**Crystals that contain tantalum: basal-plane Drude plasma energy, bulk modulus and product of resistivity and mean free path**

For 16 crystals that contain tantalum, the basal-plane Drude plasma energy, bulk modulus and product of resistivity and mean free path were computed at the r2SCAN level in the unnamed code and are listed here.

```
crystal,structure,basal-plane Drude plasma energy (eV),bulk modulus (GPa),resistivity × mean free path (×10⁻¹⁶ Ω m²)
Ta2NbC3,P-3m1,7.676,329.3,7.564
TaNb2C3,P-3m1,7.190,320.2,8.147
Hf2TaC2N,P-3m1,6.204,282.6,13.331
Zr2TaC2N,P3m1,5.338,264.7,12.735
Ta2Co,I4/mcm,3.772,236.1,12.287
TaNbMoP3,P3m1,3.451,208.6,18.989
TaWMoAs3,P3m1,3.753,196.2,13.636
Ta3Nb,P4/mmm,8.605,194.9,4.364
TaWSi2Ge2,P4/mmm,4.484,193.2,22.902
TaWSi2Ge2,P4mm,4.516,192.1,22.407
TaNb,P4/nmm,8.261,188.9,4.551
Ta2Nb3,R-3m,7.139,186.6,5.752
TaNb2,I4/mmm,8.497,184.9,4.648
TaAl2Rh,P4/mmm,5.853,183.6,11.161
ZrTaGe2,P4/mmm,4.239,137.7,13.974
TaGe,P6_3/mmc,4.135,124.7,11.460
```

Ta2NbC3 came out with the highest bulk modulus, 329.3 GPa, while TaGe had the lowest bulk modulus, 124.7 GPa. Across the table, the basal-plane Drude plasma energy gave no clear indication of the bulk modulus. We split the table into the 4 crystals that contain carbon and the rest. Their mean bulk moduli were 299.2 GPa and 185.6 GPa.